Values of density, formation energy and band gap were calculated for 10 crystals of space group C2 using PBE in Quantum ESPRESSO and are tabulated here. Unlike the other columns, the mean atomic mass follows from the formula alone. These calculations do not establish that every crystal listed can be made. Some are known only on paper.

| crystal | density (g/cm³) | mean atomic mass (u) | formation energy (eV/atom) | band gap (eV) |
|---|---|---|---|---|
| ScInGe2O7 | 4.80 | 37.91 | −2.067 | 2.808 |
| YScSi2O7 | 3.66 | 27.46 | −3.182 | 4.642 |
| Ti2Si3Ge | 4.77 | 42.10 | −0.505 | 0.000 |
| LiScN2O7 | 2.83 | 17.45 | −0.934 | 2.052 |
| HfSiGe2O8 | 3.68 | 39.99 | −2.293 | 4.230 |
| In3Au7 | 14.80 | 172.32 | −0.117 | 0.000 |
| In3Ag7 | 9.44 | 109.95 | −0.041 | 0.000 |
| Cs2BiAsO4 | 5.17 | 76.71 | −1.362 | 2.334 |
| In2Cu2Se3S | 5.33 | 78.21 | −0.448 | 0.000 |
| In3Cu7 | 8.71 | 78.93 | 0.067 | 0.000 |

Of the crystals in the table, In3Au7 has the highest density, at 14.80 g/cm³, and LiScN2O7 has the lowest density, at 2.83 g/cm³. Ranked by density, the crystals largely follow the same ranking in mean atomic mass, but the match is not exact. One exception is ScInGe2O7 compared with Ti2Si3Ge. Its density of 4.80 g/cm³ exceeds the 4.77 g/cm³ of Ti2Si3Ge, while its mean atomic mass of 37.91 u is lower than the 42.10 u of Ti2Si3Ge. Density is the mean atomic mass divided by the volume per atom. With mass in u and volume in Å³, multiplying by 1.6605 gives g/cm³. The density increases monotonically along the group series In3Cu7 8.71 g/cm³, In3Ag7 9.44 g/cm³, In3Au7 14.80 g/cm³. Of the crystals listed, 5 contain indium. Their mean density is 8.62 g/cm³, while the others average 4.02 g/cm³.